Mean nearest-neighbour distance, band gap and density of crystals that contain selenium

This entry holds the mean nearest-neighbour distance, band gap and density of 8 crystals that contain selenium, as calculated with revPBE in Quantum ESPRESSO 7.5. The mean atomic mass is not a calculated result. It follows directly from the formula.

| crystal | mean atomic mass (u) | mean nearest-neighbour distance (Å) | band gap (eV) | density (g/cm³) |
|---|---|---|---|---|
| Mg2SeS (P3m1) | 40 | 2.517 | 2.821 | 2.60 |
| SrSe (rock salt) | 83 | 3.180 | 2.406 | 4.30 |
| CaSe (rock salt) | 60 | 3.009 | 2.210 | 3.63 |
| LiInSe2 (I-42d) | 70 | 2.617 | 1.609 | 4.17 |
| ZnAl2Se4 (spinel) | 62 | 2.534 | 1.326 | 4.64 |
| ScSnSe2I (I-4m2) | 90 | 2.810 | 0.812 | 4.22 |
| RuSe2 (Pa-3) | 86 | 2.504 | 0.293 | 7.88 |
| ZnCdHgSe3 (P3m1) | 103 | 2.612 | 0.000 | 5.91 |

On the whole, the mean atomic mass falls as the band gap rises: where the band gap is larger, the mean atomic mass is mostly lower. For SrSe and ZnAl2Se4 the order is different: SrSe has the larger band gap (2.406 eV versus 1.326 eV), while its mean atomic mass (83 u) is higher than that of ZnAl2Se4 (62 u). Mg2SeS has the largest band gap here, at 2.821 eV, and ZnCdHgSe3 the smallest, at 0.000 eV. As is usual for revPBE, the calculated band gaps are likely to be smaller than measured ones.